Calculations with LDA in GPAW give the electron affinity, minimum direct gap and ionisation energy of 19 single layers, collected in the table. Before the calculations, each crystal structure was relaxed with r2SCAN+D3(BJ).

| crystal | electron affinity (eV) | minimum direct gap (eV) | ionisation energy (eV) |
|---|---|---|---|
| AlClO | 2.153 | 6.113 | 7.989 |
| Cd3Br4Cl2 | 4.105 | 3.472 | 7.545 |
| BiI3 | 4.253 | 2.566 | 6.706 |
| AlSe | 3.808 | 2.442 | 5.284 |
| WS2 | 4.102 | 1.889 | 5.931 |
| SiP | 4.227 | 1.790 | 5.961 |
| NbS2Br2 | 4.120 | 1.669 | 5.762 |
| Ga5InTe6 | 4.093 | 1.658 | 5.526 |
| Ge3As2P | 4.111 | 1.583 | 5.607 |
| MoSe2 | 4.149 | 1.462 | 5.611 |
| CdGeBr6 | 5.442 | 1.397 | 6.839 |
| Bi2TeSe2 | 5.105 | 1.115 | 6.108 |
| Bi2Sb4Te9 | 4.392 | 0.971 | 5.120 |
| BiSb3Se6 | 5.248 | 0.922 | 5.764 |
| ZrHf2Se2S4 | 5.372 | 0.876 | 6.170 |
| As | 4.130 | 0.783 | 4.887 |
| SrBiS2F | 4.678 | 0.739 | 5.417 |
| Hf2TiS6 | 5.819 | 0.528 | 6.348 |
| HgPbTe2 | 4.987 | 0.474 | 5.461 |

In most cases, the minimum direct gap is smaller where the electron affinity is larger. BiI3 departs from this trend: its electron affinity of 4.253 eV exceeds the 4.093 eV of Ga5InTe6, yet its minimum direct gap of 2.566 eV is larger than the 1.658 eV of Ga5InTe6. The comparison of CdGeBr6 with As shows the same kind of deviation, as CdGeBr6 has a larger electron affinity, 5.442 eV compared with 4.130 eV, and nevertheless a larger minimum direct gap, 1.397 eV compared with 0.783 eV. The electron affinity of Cd3Br4Cl2, 4.105 eV, is close to that of As, 4.130 eV. Their minimum direct gaps, 3.472 eV and 0.783 eV, are not. With 6.113 eV, AlClO shows the largest minimum direct gap. HgPbTe2 shows the smallest, with 0.474 eV.